**Films with (001) faces and their ionisation energy and band gap**

For 7 films with (001) faces, the ionisation energy and band gap given below were obtained from PBEsol calculations carried out in VASP 6.6.1. The crystal structures used here had previously been relaxed with r2SCAN.

```
crystal      crystal structure    film  ionisation energy (eV)  band gap (eV)
NaBF4(001)                Cmcm   3.5 Å                     9.1           7.56
RbF(001)             rock salt  17.2 Å                     5.7           5.02
SiGeO4(001)               P2/c   9.3 Å                     7.4           3.41
InAs(001)                 Pa-3   3.8 Å                     5.4           1.69
Ag4WO4(001)             I4/mmm   9.7 Å                     5.3           1.40
BiS2(001)                 C2/m  22.0 Å                     5.0           1.11
HfSe2(001)              P2_1/c   9.9 Å                     5.3           0.97
```

Band gap and ionisation energy are positively correlated in this set: crystals whose band gap is larger mostly have a higher ionisation energy. RbF(001) and SiGeO4(001) run counter to this tendency. With 5.02 eV, RbF(001) has a larger band gap than SiGeO4(001) with 3.41 eV, but a lower ionisation energy: 5.7 eV compared with 7.4 eV. The ionisation energy ranges from 5.0 eV for BiS2(001) to 9.1 eV for NaBF4(001).